**Crystals of space group P-62m that contain phosphorus compared by lattice parameter a and formation energy**

Below are 13 crystals of space group P-62m that contain phosphorus with their lattice parameter a and formation energy. The values come from r2SCAN calculations in VASP 6.6.1.

```
crystal     a (Å)  formation energy (eV/atom)
W6P5N       5.515                     -0.2555
Mo6As5P     5.773                     -0.3426
Ta6As5P     5.886                     -0.6875
MnFeP       6.106                     -0.5453
TaP         6.191                     -0.4105
TiOsP       6.236                     -0.9139
ZrRuP       6.448                     -1.2031
CaCuP       6.658                     -0.8433
CaLiP       6.984                     -1.1938
CaAgP       7.034                     -0.8686
Ca3Ag3AsP2  7.090                     -0.8813
Ca3Ag3As2P  7.157                     -0.8880
NaCaP       7.394                     -0.9675
```

At -0.2555 eV/atom, the formation energy of W6P5N is the highest in the table. That of ZrRuP, -1.2031 eV/atom, is the lowest. Crystals with a larger lattice parameter a mostly have a lower formation energy. The tendency does not hold for Ca3Ag3AsP2 and ZrRuP. Although Ca3Ag3AsP2 has the larger lattice parameter a of the two (7.090 Å, 6.448 Å), its formation energy of -0.8813 eV/atom is higher than the -1.2031 eV/atom of ZrRuP. Averaged over the 6 crystals that contain calcium, the formation energy is -0.9404 eV/atom, against -0.6226 eV/atom for the rest.